Longitudinal speeds of sound computed for a set of crystals of space group Cm

This table gives computed longitudinal speeds of sound for 8 crystals of space group Cm. The calculations used SevenNet-l3i5+D3(BJ) as implemented in SevenNet 0.13.0. The mean atomic mass follows from the composition. It is not an output of the calculations.

| crystal | mean atomic mass (u) | longitudinal speed of sound (km/s) |
|---|---|---|
| AlInS3 | 47.60 | 5.032 |
| ZnSiO3 | 28.29 | 6.293 |
| MgZn3Se4 | 67.04 | 4.175 |
| AlInO3 | 37.96 | 5.871 |
| Sc3AlGa2N6 | 32.11 | 7.170 |
| AlInSe3 | 75.74 | 3.856 |
| Mg4ZnCdTe6 | 86.72 | 3.546 |
| In2SiGeO7 | 40.21 | 6.108 |

Among these crystals, the longitudinal speed of sound is highest for Sc3AlGa2N6 (7.170 km/s). It is lowest for Mg4ZnCdTe6 (3.546 km/s). In most cases, the crystals with a higher mean atomic mass have a lower longitudinal speed of sound. Compare Sc3AlGa2N6 with ZnSiO3. The mean atomic mass is higher for Sc3AlGa2N6 (32.11 u against 28.29 u). The longitudinal speed of sound is higher for Sc3AlGa2N6 (7.170 km/s against 6.293 km/s).